Calculated band gap, maximum zone-centre phonon frequency without LO shift and minimum optical phonon frequency for crystals of space group P-4m2

Calculations with PBE+D3 in CP2K were carried out for 13 crystals of space group P-4m2, and the resulting band gap, maximum zone-centre phonon frequency without LO shift and minimum optical phonon frequency are tabulated below.

```
crystal      band gap (eV)  max. phonon at Γ, no LO shift (cm⁻¹)  min. optical phonon at Γ (cm⁻¹)
CdHgI4                1.47                                   164                            16.47
In2SbAs               0.00                                   193                            41.43
CdHgBr4               1.74                                   195                            10.76
GaIn3Sb2As2           0.00                                   233                           -99.85
AlGaBi2               0.00                                   279                           -95.05
In2AsP                0.00                                   291                            64.36
AlGaIn2Sb4            0.00                                   307                          -118.40
GaAlSb2               0.41                                   321                           -50.87
LiAlBr4               0.55                                   335                            26.64
GaAlAs2               0.94                                   365                           -95.30
CdSnN2                0.00                                   544                            94.95
GePbC2                1.13                                   618                           140.37
B2PN                  0.53                                   914                           417.10
```

For these crystals, the minimum optical phonon frequency shows no clear dependence on the band gap. For the 4 crystals that contain indium, the band gap averages 0.00 eV. The remaining crystals average 0.75 eV.

Negative entries among the phonon frequencies stand for imaginary modes, which show that the structure is unstable in this form.